The work function, mean nearest-neighbour distance and surface energy of 12 films that contain tungsten are given in the table below. None of these values is measured: each was calculated with PBEsol in the unnamed plane-wave code.

```
crystal	crystal structure	film	work function (eV)	mean nearest-neighbour distance (Å)	surface energy (J/m²)
WSiO4(100)	Cmmm	9.5 Å	5.32	1.821	1.73
TaNb2WO8(010)	Cmm2	7.0 Å	4.93	1.933	1.16
YWO4(010)	Cmmm	10.3 Å	3.75	1.993	0.64
Co2W2SeC(100)	Pmn2_1	7.6 Å	4.76	2.089	1.56
HfWN2(11-20)	P-6m2	7.3 Å	4.25	2.105	2.68
WN(11-20)	WC type	8.5 Å	4.54	2.120	2.05
WMo2Si6(001)	C222	13.2 Å	4.25	2.506	2.23
W3Mo2(110)	I4/mmm	4.4 Å	4.57	2.565	3.26
Ta4WMo5(110)	P4/mmm	4.5 Å	4.62	2.607	3.10
VW3(010)	Cmmm	11.1 Å	4.88	2.638	3.49
Ta4W(100)	I4/m	7.3 Å	4.09	2.702	3.23
Ta8W(100)	I4/mmm	9.8 Å	3.90	2.734	2.83
```

Crystals whose surface energy is higher mostly turn out to have a larger mean nearest-neighbour distance as well. One exception concerns W3Mo2(110) and Ta8W(100). The surface energy is higher for W3Mo2(110) (3.26 J/m²) than for Ta8W(100) (2.83 J/m²), while the mean nearest-neighbour distance of W3Mo2(110), at 2.565 Å, is smaller than that of Ta8W(100), at 2.734 Å. Another case that does not fit is WSiO4(100) against YWO4(010). Although WSiO4(100) has the higher surface energy, at 1.73 J/m² rather than 0.64 J/m², its mean nearest-neighbour distance of 1.821 Å is smaller than the 1.993 Å calculated for YWO4(010). The mean surface energy is 1.18 J/m² for the 3 crystals that contain oxygen and 2.71 J/m² for all the others.